**Table of minimum direct gap and formation energy for crystals of four elements**

The table lists minimum direct gap and formation energy for 12 crystals of four elements, calculated with PBEsol in Quantum ESPRESSO. Mean atomic mass is listed for reference. It is determined by the formula and not by the calculations.

| crystal | structure | mean atomic mass (u) | minimum direct gap (eV) | formation energy (eV/atom) |
|---|---|---|---|---|
| CsNa2CuSe2 | P4mm | 66.73 | 0.44 | -0.51 |
| RbBa2PCl2 | P-6m2 | 77.00 | 1.31 | -1.71 |
| NaICl2O2 | Cmcm | 42.13 | 2.91 | -0.85 |
| Mg3Zn2CdTe6 | P3m1 | 90.14 | 1.09 | -0.58 |
| InGaZnO4 | Imma | 44.85 | 1.61 | -1.70 |
| ZnAlGaO4 | I-4 | 32.30 | 2.84 | -2.12 |
| AuAsP2S7 | C2 | 50.75 | 1.14 | -0.06 |
| Al2Ga4SbP5 | Cm | 50.79 | 0.61 | -0.37 |
| Ga3In3Sb2P4 | Cm | 76.75 | 0.16 | -0.18 |
| Zn5TeSe2S2 | Imm2 | 67.66 | 1.05 | -0.64 |
| YSc4In3N8 | Pm | 45.33 | 1.15 | -1.18 |
| Al5Sb3AsP | R3m | 60.61 | 0.29 | -0.22 |

The highest formation energy in the table belongs to AuAsP2S7 (-0.06 eV/atom), the lowest to ZnAlGaO4 (-2.12 eV/atom). Crystals with a higher formation energy mostly have a smaller minimum direct gap. The tendency does not hold for AuAsP2S7 compared with CsNa2CuSe2. Although the formation energy of AuAsP2S7 is higher (-0.06 eV/atom against -0.51 eV/atom), its minimum direct gap, 1.14 eV, is larger than the 0.44 eV of CsNa2CuSe2. Another exception occurs for NaICl2O2 relative to RbBa2PCl2. Formation energy: -0.85 eV/atom for NaICl2O2, -1.71 eV/atom for RbBa2PCl2, so the formation energy of NaICl2O2 is higher. Minimum direct gap: 2.91 eV for NaICl2O2, 1.31 eV for RbBa2PCl2, so the minimum direct gap of NaICl2O2 is larger. Averaged over the 3 crystals that contain oxygen, the formation energy is -1.56 eV/atom. Averaged over the rest, it is -0.61 eV/atom.